## Distance to the site's neighbours and density of states near the Fermi level of point defects in crystals that contain copper

Table entries give the distance to the site's neighbours and density of states near the Fermi level for 8 point defects in crystals that contain copper. These values come from PBEsol calculations carried out in VASP 6.6.1.

```
crystal,crystal structure,defect,mean distance to neighbours (Å),DOS within 0.4 eV of the Fermi level (states/eV per atom)
ZnCuO2,P3m1,25% Bi,2.2307,0.5
Cu3Pd,P4/mmm,"12.5% Au, −2% biaxial strain in the (001) plane",2.5998,0.3
Cu5AgSn2,Pmm2,25% Cd,2.7865,0.3
Al2Cu,Immm,"B-doped, cell of 27 atoms",2.7413,0.3
CoCuPt,P3m1,11.1% Ru,2.6236,1.0
CuBi2,I4/mcm,"Pt-doped, cell of 24 atoms",2.9621,0.5
Hf2Cu,I4/mmm,"25% Zr, −0.8% biaxial strain in the (001) plane",2.9955,0.6
In5Ni6Cu,Pmm2,20% Pb,2.5887,0.5
```

In this table, the distance to the site's neighbours and the density of states near the Fermi level show no clear relation. The distance to the site's neighbours ranges from 2.2307 Å for ZnCuO2 with 25% Bi to 2.9955 Å for Hf2Cu with 25% Zr.